Calculations with LDA in VASP give the density of states near the Fermi level, mean nearest-neighbour distance and formation energy of 12 crystals that contain magnesium. The table collects the results.

| crystal | structure | DOS within 0.2 eV of the Fermi level (states/eV per atom) | mean nearest-neighbour distance (Å) | formation energy (eV/atom) |
|---|---|---|---|---|
| Mg2PbSbBr3 | P4/mmm | 0.1 | 2.88 | −0.9739 |
| YMgPt | P-62m | 0.8 | 2.80 | −0.9611 |
| Mg4P2Se | P4/mmm | 0.4 | 2.60 | −0.5422 |
| Mg3Ni3P4 | P-43m | 0.4 | 2.32 | −0.4918 |
| MgZrSb2 | R-3m | 0.4 | 2.90 | −0.4393 |
| LaMgSi | I4_1md | 0.8 | 2.79 | −0.4315 |
| MgPtPb | Imma | 0.3 | 2.74 | −0.4244 |
| MgAu3 | Cu3Au type | 0.3 | 2.86 | −0.4237 |
| MgGeSn2N4 | I-4 | 0.1 | 1.99 | −0.2586 |
| Mg3Sc3Tl2 | Amm2 | 0.8 | 3.04 | −0.2054 |
| Mg2ZnCu3 | R-3m | 0.4 | 2.57 | −0.1832 |
| MgCuHg | Imma | 0.3 | 2.67 | −0.1086 |

The table gives no sign of a clear link between the formation energy and the mean nearest-neighbour distance.